**Crystals with the bcc structure and their density and lattice parameter a**

The density and lattice parameter a given below for 10 crystals with the bcc structure were obtained from RPBE calculations performed with VASP 6.6.1.

| crystal | density (g/cm³) | a (Å) |
|---|---|---|
| Ir | 20.9 | 3.1253 |
| Ru | 11.6 | 3.0684 |
| Ag | 9.5 | 3.3532 |
| Lu | 9.3 | 3.9636 |
| Zn | 6.7 | 3.1874 |
| Zr | 6.5 | 3.6062 |
| As | 6.4 | 3.3871 |
| Se | 6.3 | 3.4717 |
| La | 5.8 | 4.3102 |
| Cs | 1.7 | 6.3902 |

The lattice parameter a and the density are inversely correlated in this set: a larger lattice parameter a is mostly accompanied by a lower density. Lu and As provide a counterexample. The lattice parameter a of Lu is larger (3.9636 Å against 3.3871 Å), but the density of Lu is higher (9.3 g/cm³ against 6.4 g/cm³). The values of lattice parameter a span the interval between 3.0684 Å, for Ru, and 6.3902 Å, for Cs.